**Table of band gaps: crystals of 5 elements**

Calculations with PBE in FLEUR give the band gaps of the 11 crystals of 5 elements collected in the table. The mean atomic mass needs no calculation of this kind, since it follows from the formula alone. Calculations of this kind do not show whether all of these crystals can actually be made, and some of them exist only on paper.

```
crystal               band gap (eV)  mean atomic mass (u)
Ba2SrZr2SnO9 (P3m1)            3.91                  53.8
BaSrZrHfO6 (F-43m)             3.44                  59.1
LaTlCdMoO6 (F-43m)             1.88                  64.8
AlGaIn2AsP3 (Cm)               0.81                  61.8
AlGaIn2As2P2 (Pmm2)            0.49                  67.3
Cd3Pb3Te3Se2S (Cm)             0.21                 127.6
MgSnPb4Se2S4 (Pm)              0.18                 104.8
Ga3InBiSb2P (Cm)               0.00                 100.9
FeCoNi2PdPt3 (Pmm2)            0.00                 115.5
Ta4NbVC2N4 (P3m1)              0.00                  79.0
MnFe2CoNi2Pt2 (C2/m)           0.00                  91.6
```

There is a tendency for mean atomic mass and band gap to run in opposite directions: a higher mean atomic mass generally comes with a smaller band gap. Not every pair fits, however. For Cd3Pb3Te3Se2S and Ta4NbVC2N4 the mean atomic mass is 127.6 u and 79.0 u, and the band gap is 0.21 eV and 0.00 eV, so the higher mean atomic mass here goes with the larger band gap. Among the crystals listed, 3 contain oxygen. Their band gap averages 3.08 eV, compared with 0.21 eV for the others.